### Calculated band gaps of crystals that contain magnesium

Calculations with LDA in ABINIT were performed for 16 crystals that contain magnesium, and the resulting band gaps are collected in the table below. Prior to these calculations, all structures were relaxed with r2SCAN. The mean atomic mass in the table is not a result of the calculations but follows from the formula.

| crystal | structure | band gap (eV) | mean atomic mass (u) |
|---|---|---|---|
| Mg4SiSnO8 | F-43m | 3.2 | 27 |
| Mg4HfSiO8 | F-43m | 4.3 | 31 |
| MgSiP2 | P3m1 | 0.0 | 29 |
| MgTiO3 | R-3 | 3.5 | 24 |
| Mg2AgSb | Heusler | 0.0 | 70 |
| MgGeO2 | R-3m | 0.9 | 32 |
| Mg4TiSiO8 | F-43m | 4.6 | 22 |
| MgSiSb2 | P3m1 | 0.0 | 74 |
| Mg5Se4S | Immm | 1.7 | 47 |
| Mg2TeSe | R-3m | 0.4 | 64 |
| MgCo6P4 | P-6m2 | 0.0 | 46 |
| MgGeO3 | R-3 | 4.0 | 29 |
| MgGeN2 | R-3m | 2.3 | 31 |
| Mg2GeSnO6 | R3 | 3.2 | 34 |
| CaMgSnPBr3 | Pmmm | 0.0 | 65 |
| MgHfZnSnO6 | R3 | 3.1 | 48 |

As a rule, the crystals with the higher mean atomic mass are those with the smaller band gap. MgHfZnSnO6 and MgSiP2 run against this tendency. Although MgHfZnSnO6 has the higher mean atomic mass (48 u, compared with 29 u for MgSiP2), its band gap of 3.1 eV is larger than the 0.0 eV of MgSiP2. Mg4HfSiO8 and Mg4SiSnO8 constitute a further counterexample. The higher mean atomic mass is obtained for Mg4HfSiO8, at 31 u compared with 27 u for Mg4SiSnO8. Nevertheless, the band gap of Mg4HfSiO8 (4.3 eV) is larger than the 3.2 eV calculated for Mg4SiSnO8. The 8 crystals that contain oxygen have a mean band gap of 3.4 eV, the others one of 0.5 eV.

It is usual for band gaps obtained with LDA to be smaller than those measured.